Longitudinal speed of sound and density of crystals that contain sulfur

For 10 crystals that contain sulfur, the table reports the longitudinal speed of sound and density, computed at the PET-MAD-S 1.6+D3(BJ) level in UPET.

```
crystal        structure  longitudinal speed of sound (km/s)  density (g/cm³)
Mg3CdSe2S2            Pm                               4.773             3.43
AlCuTeS              P-4                               4.748             4.69
BeCu2SiSeS3           Cm                               5.884             4.15
Mg7CdTe2Se2S4         Pm                               4.722             3.30
ZnCu2SiSeS3           Cm                               5.267             4.48
Zn3Te2S            I-4m2                               4.186             5.38
BaSr7Zn4S12           Pm                               4.837             4.10
KSbS2               R-3m                               4.586             3.62
Na4SeS              Pmmn                               4.676             2.37
Zn2Cd4Te5S            P1                               3.449             5.70
```

- Values of the density lie between 2.37 g/cm³, for Na4SeS, and 5.70 g/cm³, for Zn2Cd4Te5S.
- Within the present data, the longitudinal speed of sound gives little indication of the density.
- Of the crystals listed, 4 contain zinc. Their mean density is 4.92 g/cm³, against 3.59 g/cm³ for the remainder.
- Although their longitudinal speed of sound is almost equal, 4.748 km/s for AlCuTeS and 4.722 km/s for Mg7CdTe2Se2S4, the density differs markedly: 4.69 g/cm³ against 3.30 g/cm³.